Listed here are the longitudinal speed of sound and Young's modulus of 10 crystals of space group P2/m, each value calculated with EAM in LAMMPS.

| crystal | longitudinal speed of sound (km/s) | Young's modulus (GPa) |
|---|---|---|
| FeNi2 | 7.1 | 353.9 |
| ReW3 | 6.0 | 537.0 |
| FeCo3Ni4 | 5.5 | 183.0 |
| Co3Ni4Pd | 5.3 | 172.4 |
| AlW7 | 4.9 | 316.8 |
| Co4NiCu2Pt | 4.7 | 159.5 |
| CoNiPdPt | 4.6 | 166.3 |
| Co2CuPt | 4.4 | 146.4 |
| AgAuPt2 | 3.8 | 130.6 |
| AgAu2Pt | 3.4 | 92.8 |

The longitudinal speed of sound of FeNi2, 7.1 km/s, is the highest in the table, and that of AgAu2Pt, 3.4 km/s, is the lowest. The longitudinal speed of sound tends to grow with the Young's modulus, with some exceptions. One deviation concerns ReW3 and FeNi2: with 537.0 GPa against 353.9 GPa, ReW3 has the higher Young's modulus, yet its longitudinal speed of sound, 6.0 km/s, is lower than the 7.1 km/s of FeNi2. For the crystals that contain platinum, 5 in all, the longitudinal speed of sound averages 4.2 km/s, while the others average 5.8 km/s.